Below are formation energy, volume per atom and density of 10 crystals of space group P2/m that contain oxygen. They come from MACE-MPA-0 calculations run in MACE.

\begin{tabular}{lrrr}
\hline
crystal & formation energy (eV/atom) & volume per atom (Å³) & density (g/cm³) \\
\hline
HfSi3O8 & -2.901 & 9.07 & 5.96 \\
SiGe2SnO8 & -1.975 & 9.99 & 5.82 \\
Mg8ZnCdO10 & -2.500 & 10.11 & 4.37 \\
HfGe3O8 & -2.220 & 10.43 & 6.96 \\
Zr2HfNbO8 & -3.254 & 11.06 & 7.28 \\
ZrHf2TiO8 & -3.497 & 12.35 & 6.99 \\
HfSn3O8 & -2.286 & 12.59 & 7.28 \\
GaCd4CuO6 & -1.126 & 12.83 & 7.32 \\
GaCd2AgO4 & -1.075 & 13.02 & 7.43 \\
GaIn3Cu4O8 & -1.303 & 13.62 & 6.07 \\
\hline
\end{tabular}

Where the density is higher, the volume per atom is usually larger too. One exception involves Zr2HfNbO8 and GaIn3Cu4O8. Of the two, Zr2HfNbO8 has the higher density, 7.28 g/cm³ to 6.07 g/cm³. Its volume per atom, at 11.06 Å³, is smaller than the 13.62 Å³ of GaIn3Cu4O8. HfSi3O8 and Mg8ZnCdO10 form one more exception. HfSi3O8 has the higher density of the two, 5.96 g/cm³ against 4.37 g/cm³. Its volume per atom is smaller all the same, 9.07 Å³ against 10.11 Å³. Density depends on mean atomic mass and volume per atom. It is their ratio. In units of u and Å³, the ratio times 1.6605 is the density in g/cm³. The largest volume per atom belongs to GaIn3Cu4O8. The smallest belongs to HfSi3O8. Consider HfSi3O8 and GaIn3Cu4O8. Their density is almost equal, at 5.96 g/cm³ and 6.07 g/cm³. Their volume per atom is not, at 9.07 Å³ and 13.62 Å³.